### A table of electron affinity, ionisation energy and minimum direct gap for films that contain oxygen

This table collects calculated values for 7 films that contain oxygen. The properties shown are electron affinity, ionisation energy and minimum direct gap, and every value comes from PBEsol calculations in SIESTA 5.4.2. The crystal structures used here were relaxed beforehand with a different method, PBE.

```
crystal,crystal structure,film,electron affinity (eV),ionisation energy (eV),minimum direct gap (eV)
Sr2ZnWO6(010),P2_1/c,11.4 Å,3.40,5.42,2.0
Ta2O5(010),Pmmn,13.1 Å,4.65,5.51,1.9
ScTaO4(001),P2/c,7.7 Å,3.35,6.28,2.9
In2Ge2O7(110),C2/m,15.9 Å,5.92,7.21,1.4
CaWO4(001),I4_1/a,8.6 Å,3.62,7.46,3.8
TiSiO4(010),Cmmm,12.7 Å,6.58,7.64,1.1
GeSnO4(010),P2_1/c,7.0 Å,6.41,7.91,1.5
```

The crystal with the largest minimum direct gap is CaWO4(001) (3.8 eV), and the one with the smallest minimum direct gap is TiSiO4(010) (1.1 eV). Comparing any two crystals in the table, the one with the larger minimum direct gap will usually have the smaller electron affinity. This is a general pattern rather than a rule without exceptions. CaWO4(001) does not follow this pattern. Its minimum direct gap of 3.8 eV is larger than the 2.0 eV of Sr2ZnWO6(010), yet its electron affinity, 3.62 eV, is larger than that of Sr2ZnWO6(010) (3.40 eV).